**Summary of mean nearest-neighbour distance, surface energy and density of states near the Fermi level across films with (110) faces**

Below are mean nearest-neighbour distance, surface energy and density of states near the Fermi level of 13 films with (110) faces. All values come from PBEsol calculations run in Quantum ESPRESSO.

| crystal | crystal structure | film | mean nearest-neighbour distance (Å) | surface energy (J/m²) | DOS within 0.2 eV of the Fermi level (states/eV per atom) |
|---|---|---|---|---|---|
| LaAu(110) | CsCl type | 5.3 Å | 2.996 | 0.822 | 1.16 |
| ZrN(110) | rock salt | 8.0 Å | 2.170 | 2.955 | 0.53 |
| FeSi2(110) | fluorite | 9.4 Å | 2.292 | 1.776 | 0.74 |
| AuW(110) | CsCl type | 18.1 Å | 2.742 | -0.246 | 1.04 |
| NbO(110) | Pm-3m | 3.9 Å | 1.989 | 2.929 | 0.82 |
| CaHfZnIr(110) | F-43m | 9.4 Å | 2.699 | 0.924 | 0.93 |
| W(110) | bcc | 20.1 Å | 2.702 | 3.594 | 0.58 |
| ScN(110) | rock salt | 7.9 Å | 2.143 | 3.051 | 0.13 |
| Ta(110) | bcc | 20.9 Å | 2.804 | 2.622 | 1.29 |
| ZrTiS2(110) | P4mm | 4.9 Å | 2.469 | 0.578 | 0.67 |
| Sc2ZnPb(110) | P4/mmm | 7.4 Å | 2.920 | 1.000 | 1.00 |
| LiAg2Sn(110) | Heusler | 6.9 Å | 2.747 | 0.822 | 0.39 |
| Ba3Sr(110) | Fm-3m | 13.7 Å | 4.112 | 0.371 | 1.40 |

In most cases a higher density of states near the Fermi level comes with a larger mean nearest-neighbour distance. Not every pair follows this. For NbO(110) the density of states near the Fermi level is 0.82 states/eV per atom, for LiAg2Sn(110) it is 0.39 states/eV per atom, yet the mean nearest-neighbour distance of NbO(110), at 1.989 Å, is smaller than the 2.747 Å of LiAg2Sn(110). Of all entries, Ba3Sr(110) has the highest density of states near the Fermi level at 1.40 states/eV per atom, while ScN(110) has the lowest at 0.13 states/eV per atom.